# Crystals that contain gold: calculated density and volume per atom

For 12 crystals that contain gold, the density and volume per atom given below were obtained from r2SCAN calculations performed in GPAW. The mean atomic mass requires no calculation, since it is fixed by the chemical formula.

```
crystal,mean atomic mass (u),density (g/cm³),volume per atom (Å³)
AgAu2Sn (Amm2),155.1,13.44,19.2
InAuSn2 (P-6m2),137.3,8.81,25.9
KAu5 (P6/mmm),170.7,13.04,21.7
Ag6AuPd (P4/mmm),118.8,11.57,17.1
CuAuPd4Sn2 (Amm2),115.5,11.76,16.3
Au3Sn (Fm-3m),177.4,15.15,19.4
In2CuAuTe4 (I-4),125.1,6.56,31.6
CsK3Au4 (Im-3m),129.8,6.56,32.8
LiAu5 (F-43m),165.3,14.22,19.3
AuTe2Cl (Cmcm),121.9,7.38,27.4
NaAuHg (P-6m2),140.2,10.50,22.2
Au4SnSb (R3),171.4,13.55,21.0
```

Across the table, density and volume per atom tend to run in opposite directions: crystals with a higher density mostly have a smaller volume per atom. The tendency does not hold for Au3Sn relative to CuAuPd4Sn2: with 15.15 g/cm³ against 11.76 g/cm³, Au3Sn has the higher density, but its volume per atom of 19.4 Å³ is larger than that of CuAuPd4Sn2, 16.3 Å³. The greater density of Au3Sn relative to CuAuPd4Sn2, despite its larger volume per atom, follows entirely from its mean atomic mass, 177.4 u compared with 115.5 u. Likewise, Au4SnSb has a higher density than Ag6AuPd (13.55 g/cm³ and 11.57 g/cm³, respectively), while the volume per atom of Au4SnSb (21.0 Å³) is larger than that of Ag6AuPd (17.1 Å³). Although Au4SnSb has the larger volume per atom, it is the denser of the two, because its atoms are heavier on average, 171.4 u against 118.8 u for Ag6AuPd. As density is the mean atomic mass divided by the volume per atom, this accounts fully for the difference.